### Maximum gap near the Fermi level and distance to the site's neighbours for a set of point defects in crystals that contain sulfur

We start with a table of 9 point defects in crystals that contain sulfur. Its columns show the maximum gap near the Fermi level and distance to the site's neighbours, each calculated with VASP at the PBE+D3(BJ) level.

\begin{tabular}{lrrrr}
\hline
crystal & crystal structure & defect & max. gap near the Fermi level (eV) & mean distance to neighbours (Å) \\
\hline
HfS2 & CdI2 type & I-doped, +1.6\% biaxial strain in the (0001) plane, cell of 27 atoms & 1.145 & 2.941 \\
Sn3Se2S4 & P-3m1 & Ga-doped, cell of 36 atoms & 0.670 & 2.518 \\
HfSeS & P3m1 & Zr-doped, cell of 27 atoms & 0.519 & 2.621 \\
Ga2In2Se3S & P3m1 & 12.5\% Cd & 0.469 & 2.607 \\
Mo2TeSe2S & P3m1 & Br-doped, cell of 24 atoms & 0.453 & 2.601 \\
ZrHfSeS3 & P3m1 & P-doped, cell of 24 atoms & 0.354 & 2.570 \\
InS & – & 25\% Ge, sheet & 0.281 & 2.459 \\
MoSeS & P3m1 & 8.33\% V & 0.268 & 2.358 \\
W2TeS3 & P3m1 & P-doped, cell of 24 atoms & 0.227 & 2.438 \\
\hline
\end{tabular}

As a rule, crystals with a larger maximum gap near the Fermi level also have a larger distance to the site's neighbours, though there are exceptions. Compared with Ga2In2Se3S with 12.5% Cd, Ga-doped Sn3Se2S4 has the larger maximum gap near the Fermi level (0.670 eV against 0.469 eV), yet its distance to the site's neighbours of 2.518 Å is smaller than the 2.607 Å of Ga2In2Se3S with 12.5% Cd. The largest maximum gap near the Fermi level in this table is that of I-doped HfS2, 1.145 eV, while the smallest is that of P-doped W2TeS3, 0.227 eV. The 3 crystals that contain hafnium have a mean maximum gap near the Fermi level of 0.673 eV, while the rest have a mean of 0.395 eV.